### Band gaps for a set of crystals of space group P4/mmm

Listed here are band gaps for 8 crystals of space group P4/mmm. They were obtained from calculations with GPAW at the LDA level. Structures were taken from a prior relaxation with r2SCAN. Mean atomic masses follow from the formula of each crystal and are not results of the calculations. With LDA, calculated band gaps are typically smaller than measured ones.

```json
[
  {"crystal": "TiTa2Mo3", "band gap (eV)": 0.000, "mean atomic mass (u)": 116.3},
  {"crystal": "TaVRu2", "band gap (eV)": 0.000, "mean atomic mass (u)": 108.5},
  {"crystal": "Ge4TeSe2S", "band gap (eV)": 0.000, "mean atomic mass (u)": 76.0},
  {"crystal": "WS2O", "band gap (eV)": 0.000, "mean atomic mass (u)": 66.0},
  {"crystal": "SrHfAl2O6", "band gap (eV)": 2.054, "mean atomic mass (u)": 41.6},
  {"crystal": "CaHfAl2O6", "band gap (eV)": 2.090, "mean atomic mass (u)": 36.9},
  {"crystal": "MgHfAl2O6", "band gap (eV)": 2.164, "mean atomic mass (u)": 35.3},
  {"crystal": "Ca2TiSnO6", "band gap (eV)": 2.920, "mean atomic mass (u)": 34.3}
]
```

In general, the band gap is smaller where the mean atomic mass is higher. The relation is a tendency, not a rule. Splitting the table by whether the crystals contain oxygen gives mean band gaps of 1.846 eV for those 5 crystals and 0.000 eV for the others.